Below are mean nearest-neighbour distance and surface energy for 8 films with (001) faces. These are calculated values, obtained with MACE-MPA-0 in MACE 0.3.16.

```
crystal       crystal structure    film  mean nearest-neighbour distance (Å)  surface energy (J/m²)
NiPt3(001)                 C2/c   8.9 Å                               2.6637                  1.615
Cu(001)                     fcc   8.9 Å                               2.5473                  1.417
Fe2Co3(001)              I4/mmm  14.2 Å                               2.4237                  2.500
NiSi(001)                 P2_13   6.8 Å                               2.3291                  1.247
Sc2AlN3(001)               C2/m  17.7 Å                               2.0787                  1.961
BaTeO3(001)              P2_1/m   6.8 Å                               2.0724                  0.187
VO2(001)               P4_2/mnm   7.1 Å                               1.8591                  1.363
ZrB12(001)                Fm-3m   7.4 Å                               1.7351                  3.116
```

Knowing the surface energy of a crystal here says little about its mean nearest-neighbour distance. ZrB12(001) and BaTeO3(001) mark the two ends of the surface energy range. The value is 3.116 J/m² for ZrB12(001) and 0.187 J/m² for BaTeO3(001).